Results for crystals that contain nitrogen: effective electron mass, bulk modulus, Young's modulus and effective hole mass

The effective electron mass, bulk modulus, Young's modulus and effective hole mass of 12 crystals that contain nitrogen were computed with r2SCAN. The unnamed code was used for all runs, and the table shows the results.

```
crystal	structure	electron mass (mₑ)	bulk modulus (GPa)	Young's modulus (GPa)	hole mass (mₑ)
ZnWN2	P6_3/mmc	0.459	289	331	0.647
Sc3AlN4	Pm	0.583	168	188	0.423
Sc2AlInN4	Pmmm	0.332	213	366	0.396
Sc2AlN3	Immm	0.344	225	394	0.418
Al2GaIn3N6	P31m	0.151	165	204	0.427
GaAlN2	P3m1	0.254	205	306	0.637
Ga3InN4	P3m1	0.137	176	233	0.473
MgScGaSnN4	Pm	0.238	147	164	0.753
AlIn5N6	P31m	0.079	151	172	0.241
Sc4GaN5	Immm	0.323	214	358	0.425
YAlN2	P-6m2	0.175	155	140	0.291
Ca3MgC4N8	R-3m	0.590	81	60	0.921
```

Sc2AlN3 has the highest Young's modulus in the table, 394 GPa. Ca3MgC4N8 has the lowest, 60 GPa. In general, a higher Young's modulus goes with a higher bulk modulus. Compare Sc2AlInN4 with ZnWN2. The Young's modulus is 366 GPa for Sc2AlInN4 and 331 GPa for ZnWN2. The bulk modulus is 213 GPa for Sc2AlInN4 and 289 GPa for ZnWN2, so it is lower for the crystal with the higher Young's modulus.